### Densities of crystals of space group P1

For 10 crystals of space group P1, the densities were calculated with PBEsol, using VASP, and the results are collected in the following table. The mean atomic mass is not a result of the calculations. It follows directly from the chemical formula.

```json
[
  {"crystal": "K8Ta5Nb3O24", "density (g/cm³)": 6.14, "mean atomic mass (u)": 47},
  {"crystal": "Ga2Cu", "density (g/cm³)": 7.48, "mean atomic mass (u)": 68},
  {"crystal": "In2SbAs", "density (g/cm³)": 5.63, "mean atomic mass (u)": 107},
  {"crystal": "Y2Hf3O9", "density (g/cm³)": 8.46, "mean atomic mass (u)": 61},
  {"crystal": "Al3Cu2", "density (g/cm³)": 4.75, "mean atomic mass (u)": 42},
  {"crystal": "Zr2N", "density (g/cm³)": 6.91, "mean atomic mass (u)": 65},
  {"crystal": "Ga2AsN", "density (g/cm³)": 5.83, "mean atomic mass (u)": 57},
  {"crystal": "Al8B4P9N3", "density (g/cm³)": 2.69, "mean atomic mass (u)": 24},
  {"crystal": "Ca5EuH9Br3", "density (g/cm³)": 3.74, "mean atomic mass (u)": 33},
  {"crystal": "Sr8ZrTi7O24", "density (g/cm³)": 5.18, "mean atomic mass (u)": 38}
]
```

- In general, a higher mean atomic mass goes together with a higher density.
- In2SbAs and Y2Hf3O9 form an exception: with mean atomic mass values of 107 u and 61 u, the density of In2SbAs (5.63 g/cm³) is lower than that of Y2Hf3O9 (8.46 g/cm³).
- Its atoms taking up more room (31.45 Å³ against 12.02 Å³), In2SbAs is the less dense of the two, even though its atoms are heavier than those of Y2Hf3O9.